Point defects in crystals that contain carbon, calculated outward shift of the neighbours, maximum shift of a host atom and defect formation energy

For 10 point defects in crystals that contain carbon we have calculated the outward shift of the neighbours, maximum shift of a host atom and defect formation energy with PET-OMat-S, and the runs were done in UPET. The results are tabulated below.

| crystal | crystal structure | defect | mean outward shift of neighbours (Å) | max. shift of a host atom (Å) | defect formation energy (eV) |
|---|---|---|---|---|---|
| TaSiC2 | P3m1 | Ta-on-Si antisite (site 1 of 3), cell of 36 atoms | 0.15 | 0.2 | 0.039 |
| Hf2CN | R-3m | N-on-C antisite, cell of 28 atoms | 0.02 | 0.0 | -1.446 |
| Si3Ge3C2 | P3m1 | Si-on-Ge antisite (next to 1 Ge and 3 Si), cell of 32 atoms | -0.03 | 0.0 | -0.236 |
| Ta2NbC3 | P-3m1 | Nb-on-Ta antisite, cell of 24 atoms | 0.02 | 0.0 | 0.227 |
| Zr2SeC | R-3m | Se-on-C antisite, cell of 28 atoms | 0.26 | 0.3 | 1.015 |
| LaB4C2 | P4/mmm | La vacancy, cell of 27 atoms | -0.01 | 0.0 | 1.323 |
| Si4Ge2SnC3 | R3m | Sn-on-Si antisite (site 3 of 4), cell of 30 atoms | 0.23 | 0.2 | 0.090 |
| Si2GeC | Cm | Si-on-C antisite (site 3 of 3), cell of 24 atoms | 0.26 | 0.3 | 0.287 |
| TiMoCN | P3m1 | C-on-N antisite (next to 6 Mo), cell of 32 atoms | -0.04 | 0.1 | 0.879 |
| Si5GeC4 | Imm2 | Si vacancy (next to 2 C), cell of 29 atoms | 0.22 | 0.4 | 0.961 |

Taking only the 5 crystals that contain silicon gives a mean outward shift of the neighbours of 0.17 Å. The rest of the table gives 0.05 Å. Where the outward shift of the neighbours is larger, the maximum shift of a host atom is mostly larger as well, though not in every case. It does not hold for the N-on-C antisite in Hf2CN against the C-on-N antisite in TiMoCN: outward shift of the neighbours 0.02 Å against -0.04 Å, but maximum shift of a host atom 0.0 Å against 0.1 Å, so the maximum shift of a host atom of the N-on-C antisite in Hf2CN is smaller. The energies listed are for neutral defects, referenced to the pure elements for the atoms added or removed.